Calculated maximum atomic spin moment and gap between filled and empty levels for point defects in crystals that contain oxygen

Listed are 15 point defects in crystals that contain oxygen with their maximum atomic spin moment and gap between filled and empty levels, as calculated with PBEsol in VASP.

```
crystal     crystal structure                                                               defect  max. spin moment of an atom (μB)  gap between filled and empty levels (eV)
NiO                      R-3m                                           Pb-doped, cell of 28 atoms                              1.29                                      0.07
Al2O3                    R-3c                                           Ge-doped, cell of 40 atoms                              0.34                                      0.15
In2SiGeO7                  Cm                                           Al-doped, cell of 44 atoms                              0.33                                      0.30
VGaHg4O8                 F222                           Hg vacancy (site 1 of 2), cell of 27 atoms                              0.10                                      0.00
Cr3AlCl4O4                  –                    Cr vacancy (6-fold site), sheet, cell of 23 atoms                              2.44                                      0.02
CsAgO                  I4/mmm                                                             8.33% Pb                              0.20                                      0.17
ZnNi3O4                  R-3m                                         Ni vacancy, cell of 31 atoms                              1.30                                      0.00
NaClO3                 P2_1/m                                           Se-doped, cell of 30 atoms                              0.22                                      0.50
Mg3Ti2O7               Cmc2_1                                                              12.5% V                              0.87                                      0.12
La2O3                   P-3m1                                           Eu-doped, cell of 45 atoms                              6.02                                      0.20
Na2GeO3                Cmc2_1                                           Al-doped, cell of 36 atoms                              0.34                                      0.07
BaNiO3                 P6_3mc                                           Cu-doped, cell of 30 atoms                              0.37                                      0.00
HfO2                 P4_2/nmc  Hf vacancy, +3% biaxial strain in the (001) plane, cell of 23 atoms                              0.52                                      0.22
TiO2                     Pbcn                                            N-doped, cell of 24 atoms                              0.49                                      0.72
MgTiB2O6                  R-3                                           Sc-doped, cell of 40 atoms                              0.06                                      0.00
```

The largest maximum atomic spin moment is found for Eu-doped La2O3 and the smallest maximum atomic spin moment for Sc-doped MgTiB2O6, at 6.02 μB and 0.06 μB. The maximum atomic spin moment varies without clear regard to the gap between filled and empty levels.